Calculated band gap, minimum optical phonon frequency and electronic permittivity of crystals of space group Pnma

Calculated values of the band gap, minimum optical phonon frequency and electronic permittivity follow for 9 crystals of space group Pnma. The method is PBEsol, and the program is the unnamed code.

<table>
<tr><th>crystal</th><th>band gap (eV)</th><th>min. optical phonon at Γ (cm⁻¹)</th><th>electronic relative permittivity</th></tr>
<tr><td>SrF2</td><td>7.189</td><td>55.0</td><td>2.457</td></tr>
<tr><td>YAlO3</td><td>5.654</td><td>128.1</td><td>4.157</td></tr>
<tr><td>BaCl2</td><td>4.880</td><td>33.2</td><td>3.386</td></tr>
<tr><td>GeF2</td><td>3.732</td><td>-90.6</td><td>3.152</td></tr>
<tr><td>Y3NbO7</td><td>3.065</td><td>37.9</td><td>4.830</td></tr>
<tr><td>SrH2</td><td>2.857</td><td>80.6</td><td>4.321</td></tr>
<tr><td>CaH2</td><td>2.808</td><td>127.1</td><td>4.686</td></tr>
<tr><td>LuTa3O9</td><td>2.774</td><td>42.4</td><td>5.623</td></tr>
<tr><td>BaH2</td><td>2.502</td><td>61.0</td><td>4.590</td></tr>
</table>

A larger band gap generally goes with a lower electronic permittivity. An exception: YAlO3, with a larger band gap than GeF2 (5.654 eV against 3.732 eV), has an electronic permittivity of 4.157, which is higher than the 3.152 of GeF2. The same deviation also occurs for Y3NbO7 and BaH2. With 3.065 eV, Y3NbO7 has the larger band gap of the two (BaH2: 2.502 eV), yet its electronic permittivity of 4.830 is higher than the 4.590 of BaH2. Along CaH2 2.808 eV, SrH2 2.857 eV, BaH2 2.502 eV, one element is replaced by the next in its group, and the band gap rises at some steps and falls at others.

The table reports imaginary frequencies as negative values. A structure with at least one of them is not stable in the form shown.